The table below collects the mean nearest-neighbour distance, elastic constant C11 and elastic constant C12 for 7 crystals of two elements, computed with PET-OMat-S in UPET 0.3.1.

```
crystal            mean nearest-neighbour distance (Å)  C11 (GPa)  C12 (GPa)
CaTe (rock salt)                                  3.20       83.5      16.15
PtBi4 (P4/nbm)                                    2.97      107.3      59.09
HfAg3 (P6_3/mmc)                                  2.94      137.9      87.71
AgI (zinc blende)                                 2.87       29.6      24.58
Au7W (Im-3m)                                      2.85      133.1     146.38
CoNi3 (R-3m)                                      2.47      357.7     133.49
YH3 (ReO3 type)                                   2.13      101.0       4.37
```

There's a trend here: go to a higher elastic constant C11 and the elastic constant C12 tends to be higher too. Take YH3 and AgI, though. The elastic constant C11 of YH3 is higher, 101.0 GPa to 29.6 GPa, but its elastic constant C12, at 4.37 GPa, is lower than the 24.58 GPa of AgI.